In the following table, 9 crystals of space group Fm-3m are compared by their mean nearest-neighbour distance and formation energy, as calculated with PBEsol in VASP.

\begin{tabular}{lrr}
\hline
crystal & mean nearest-neighbour distance (Å) & formation energy (eV/atom) \\
\hline
Ba3WSe6 & 2.793 & -1.0554 \\
Ti3W & 2.743 & 0.0486 \\
Rb2DyCuCl6 & 2.706 & -1.8084 \\
K2ReCl6 & 2.595 & -1.3098 \\
TiCu7 & 2.574 & 0.0862 \\
La2TiPtS6 & 2.533 & -1.2629 \\
Cs2CoAuF6 & 2.171 & -1.9183 \\
Sr2TiFeO6 & 2.044 & -2.6845 \\
TaMn2AlO6 & 2.020 & -2.0335 \\
\hline
\end{tabular}

Among these crystals, TiCu7 shows the highest formation energy (0.0862 eV/atom), while Sr2TiFeO6 shows the lowest (-2.6845 eV/atom). A larger mean nearest-neighbour distance tends to go with a higher formation energy, although the relation is not strict. Compared with TiCu7, Ba3WSe6 has a larger mean nearest-neighbour distance (2.793 Å versus 2.574 Å) but a lower formation energy (-1.0554 eV/atom versus 0.0862 eV/atom), contrary to the general pattern. K2ReCl6 and TiCu7 have nearly the same mean nearest-neighbour distance (2.595 Å and 2.574 Å), but their formation energy differs clearly: -1.3098 eV/atom against 0.0862 eV/atom.